The table below lists the maximum gap near the Fermi level and distance to the site's neighbours of 6 point defects in crystals that contain oxygen. All values were calculated with WC in GPAW.

\begin{tabular}{lrrrr}
\hline
crystal & crystal structure & defect & max. gap near the Fermi level (eV) & mean distance to neighbours (Å) \\
\hline
LiNbO2 & P6\_3/mmc & 25\% Se & 0.9 & 2.6098 \\
LiH2BrO & Cmcm & 25\% Te & 3.0 & 2.4439 \\
ZnO & zinc blende & 12.5\% Pb & 0.7 & 2.2412 \\
In2CdO4 & spinel & 25\% Ga & 1.0 & 2.0522 \\
CaLi2SiO4 & I-42m & Ge-doped, cell of 32 atoms & 4.8 & 1.7757 \\
TiSi2O6 & C222 & 16.7\% F & 3.4 & 1.7731 \\
\hline
\end{tabular}

Of all the crystals in the table, Ge-doped CaLi2SiO4 had the largest maximum gap near the Fermi level (4.8 eV), and ZnO with 12.5% Pb had the smallest maximum gap near the Fermi level (0.7 eV). I found that a larger distance to the site's neighbours usually went together with a smaller maximum gap near the Fermi level. LiNbO2 with 25% Se and ZnO with 12.5% Pb went against this. With 2.6098 Å, LiNbO2 with 25% Se had a larger distance to the site's neighbours than ZnO with 12.5% Pb, which had 2.2412 Å. Even so, the maximum gap near the Fermi level of LiNbO2 with 25% Se, 0.9 eV, was larger than that of ZnO with 12.5% Pb, 0.7 eV.